The table lists the defect formation energy, gap between filled and empty levels and maximum shift of a host atom of 8 point defects in crystals that contain barium, all calculated with PBEsol in VASP.

| crystal | crystal structure | defect | defect formation energy (eV) | gap between filled and empty levels (eV) | max. shift of a host atom (Å) |
|---|---|---|---|---|---|
| Ba2CdWO6 | Fm-3m | O vacancy, cell of 29 atoms | 4.2 | 1.1 | 0.761 |
| BaTe2 | I4/mcm | Ba vacancy, cell of 23 atoms | 4.7 | 0.0 | 0.116 |
| BaSn2PbO6 | Amm2 | Pb-on-Sn antisite, cell of 30 atoms | 2.9 | 1.0 | 0.295 |
| Ba2SrTi3O9 | P4mm | Ti vacancy (site 1 of 3), cell of 29 atoms | 15.2 | 0.0 | 0.143 |
| BaSrTiO4 | I4mm | Ba-on-Sr antisite, cell of 35 atoms | 0.3 | 1.9 | 0.077 |
| Ba3TiAl2O8 | Cm | O vacancy (site 8 of 8), cell of 27 atoms | 5.8 | 0.4 | 0.107 |
| Ba2ZrTiO6 | Fm-3m | Ti-on-Zr antisite, cell of 40 atoms | 0.9 | 2.4 | 0.152 |
| Ba3Mn2O8 | R-3m | O vacancy (5-fold site), cell of 25 atoms | 3.9 | 0.3 | 0.852 |

Taken over the whole table, a lower defect formation energy is mostly found together with a larger gap between filled and empty levels. Compare the O vacancy in Ba2CdWO6 and the Pb-on-Sn antisite in BaSn2PbO6. Although the gap between filled and empty levels of the O vacancy in Ba2CdWO6 is larger (1.1 eV against 1.0 eV), its defect formation energy (4.2 eV) is higher than the 2.9 eV of the Pb-on-Sn antisite in BaSn2PbO6. At 15.2 eV, the defect formation energy of the Ti vacancy in Ba2SrTi3O9 is the highest in the set. That of the Ba-on-Sr antisite in BaSrTiO4, 0.3 eV, is the lowest.

All defects are taken as neutral, with energies referred to atoms exchanged with the pure elements.